The table lists the minimum direct gap, effective electron mass and effective hole mass of 8 crystals of space group P-4m2, calculated with HSE06 in the unnamed plane-wave code. Unlike the other values, the mean atomic mass comes directly from the formula.

| crystal | mean atomic mass (u) | minimum direct gap (eV) | electron mass (mₑ) | hole mass (mₑ) |
|---|---|---|---|---|
| Sc3AgAs2Se2 | 68.82 | 2.3 | 1.196 | 1.022 |
| MgCdSe2 | 73.66 | 2.4 | 0.166 | 0.418 |
| Al3AgAs2Se2 | 62.08 | 2.1 | 0.159 | 0.389 |
| LiGa3As2Se2 | 65.49 | 1.6 | 0.119 | 0.295 |
| Zn2TeSe | 84.33 | 2.0 | 0.122 | 0.272 |
| Ga3CuAs2Se2 | 72.56 | 0.9 | 0.079 | 0.203 |
| In3AgAs2Se2 | 95.01 | 0.5 | 0.046 | 0.122 |
| Ga3AuAs2Se2 | 89.24 | 0.4 | 0.042 | 0.104 |

MgCdSe2 and Ga3AuAs2Se2 mark the two ends of the range in minimum direct gap, with 2.4 eV and 0.4 eV. Crystals with larger effective electron masses mostly have larger minimum direct gaps as well. Sc3AgAs2Se2 and MgCdSe2 go against this. Sc3AgAs2Se2 has the larger effective electron mass (1.196 mₑ against 0.166 mₑ), yet its minimum direct gap, 2.3 eV, is smaller than that of MgCdSe2, 2.4 eV. The 3 crystals that contain gallium have a mean minimum direct gap of 1.0 eV, the others one of 1.9 eV.